**Computed work function and density of states near the Fermi level for a set of films with (10-11) faces**

This entry collects work function and density of states near the Fermi level for 8 films with (10-11) faces. The values come from r2SCAN calculations carried out in VASP 6.6.1. Before these calculations, the structures had been relaxed using PBEsol.

```json
[
  {"crystal": "Ba2Sr7(10-11)", "crystal structure": "–", "film": "10 Å, Sr at the surface", "work function (eV)": 2.48, "DOS within 0.2 eV of the Fermi level (states/eV per atom)": 1.475},
  {"crystal": "Y(10-11)", "crystal structure": "hcp", "film": "5.4 Å", "work function (eV)": 3.21, "DOS within 0.2 eV of the Fermi level (states/eV per atom)": 2.039},
  {"crystal": "Ta2VN3(10-11)", "crystal structure": "P-62m", "film": "7.2 Å", "work function (eV)": 3.85, "DOS within 0.2 eV of the Fermi level (states/eV per atom)": 0.422},
  {"crystal": "Zr(10-11)", "crystal structure": "hcp", "film": "12.1 Å", "work function (eV)": 3.85, "DOS within 0.2 eV of the Fermi level (states/eV per atom)": 1.304},
  {"crystal": "CaSi2(10-11)", "crystal structure": "R-3m", "film": "19.4 Å", "work function (eV)": 3.95, "DOS within 0.2 eV of the Fermi level (states/eV per atom)": 0.309},
  {"crystal": "Zr2Hf5B14(10-11)", "crystal structure": "–", "film": "15 Å, Zr at the surface", "work function (eV)": 4.05, "DOS within 0.2 eV of the Fermi level (states/eV per atom)": 0.168},
  {"crystal": "PdIr(10-11)", "crystal structure": "R-3m", "film": "9.4 Å", "work function (eV)": 5.11, "DOS within 0.2 eV of the Fermi level (states/eV per atom)": 1.221},
  {"crystal": "CrB2(10-11)", "crystal structure": "P6/mmm", "film": "3.9 Å", "work function (eV)": 5.17, "DOS within 0.2 eV of the Fermi level (states/eV per atom)": 0.341}
]
```

The highest density of states near the Fermi level here belongs to Y(10-11) (2.039 states/eV per atom), and the lowest to Zr2Hf5B14(10-11) (0.168 states/eV per atom). The density of states near the Fermi level and the work function tend to move in opposite directions across the table. The tendency does not hold for PdIr(10-11) and CaSi2(10-11). Although PdIr(10-11) has a larger work function (5.11 eV, against 3.95 eV for CaSi2(10-11)), its density of states near the Fermi level of 1.221 states/eV per atom is higher than the 0.309 states/eV per atom of CaSi2(10-11). The work function of PdIr(10-11), 5.11 eV, is close to that of CrB2(10-11), 5.17 eV. Their density of states near the Fermi level, however, is quite different, at 1.221 states/eV per atom and 0.341 states/eV per atom.